For each of 8 films with (11-20) faces, the minimum direct gap, ionisation energy and electron affinity were calculated with LDA using PySCF and are given in the table below. Structural relaxation was done separately, with PBEsol, prior to these calculations.

```
crystal           crystal structure    film  minimum direct gap (eV)  ionisation energy (eV)  electron affinity (eV)
AlBSbAs(11-20)                 P3m1   7.5 Å                     0.52                     4.6                     4.4
SnPbSeS(11-20)                  R3m   8.4 Å                     0.98                     4.7                     3.9
Pb2SeS(11-20)                  R-3m   8.5 Å                     1.11                     4.9                     3.8
AlSb(11-20)                wurtzite  10.9 Å                     1.35                     5.2                     4.1
CdHgTeS(11-20)                  R3m   4.4 Å                     1.60                     5.5                     3.9
Hg5Se4S(11-20)                  R3m   4.3 Å                     1.13                     5.6                     4.4
Al2InAsP2(11-20)               P3m1   8.0 Å                     1.46                     5.7                     4.5
Cd2SeS(11-20)                  P3m1   6.3 Å                     1.83                     6.1                     4.2
```

Sorting by minimum direct gap shows a tendency: a larger minimum direct gap is usually paired with a higher ionisation energy. One exception is AlSb(11-20) against Hg5Se4S(11-20): AlSb(11-20) has the larger minimum direct gap (1.35 eV against 1.13 eV), yet its ionisation energy is lower (5.2 eV against 5.6 eV). The minimum direct gap ranges from 0.52 eV for AlBSbAs(11-20) to 1.83 eV for Cd2SeS(11-20).